This table gives calculated change in volume per atom and distance to the site's neighbours for 11 point defects in crystals that contain tungsten. The method is PET-OMAD-S, and the calculations were done in UPET.

\begin{tabular}{lrrrr}
\hline
crystal & crystal structure & defect & change in volume (\%) & mean distance to neighbours (Å) \\
\hline
W4MoN5 & Amm2 & 12.5\% Zr & 1.66 & 2.23 \\
TiWGe2 & Pmm2 & 6.25\% Ga & -0.09 & 2.80 \\
WB2 & P6\_3/mmc & C-doped, cell of 24 atoms & -0.84 & 1.75 \\
Ta3WSi2 & C2 & 8.33\% As & 0.33 & 2.62 \\
HfWO4 & Cmmm & In-doped, cell of 24 atoms & 1.80 & 2.18 \\
Ta2WMoSi8 & Cmm2 & 16.7\% Nb & 0.00 & 2.65 \\
W3MoSi8 & Cmmm & Al-doped, cell of 24 atoms & 0.66 & 2.63 \\
WC & WC type & P-doped, +0.5\% biaxial strain in the (0001) plane, cell of 36 atoms & 1.12 & 2.31 \\
TaWSi3Ge & Amm2 & Sb-doped, cell of 36 atoms & 1.77 & 2.76 \\
TaWCN & Pmm2 & 25\% Nb & 0.03 & 2.24 \\
WMo3 & Cmmm & 16.7\% Ta & 1.61 & 2.75 \\
\hline
\end{tabular}

Sorted by distance to the site's neighbours, the crystals show no orderly pattern in their changes in volume per atom. The change in volume per atom ranges from −0.84 % for C-doped WB2 to 1.80 % for In-doped HfWO4. The distance to the site's neighbours of TiWGe2 with 6.25% Ga is 2.80 Å, close to the 2.76 Å of Sb-doped TaWSi3Ge. The change in volume per atom, however, is −0.09 % for TiWGe2 with 6.25% Ga and 1.77 % for Sb-doped TaWSi3Ge.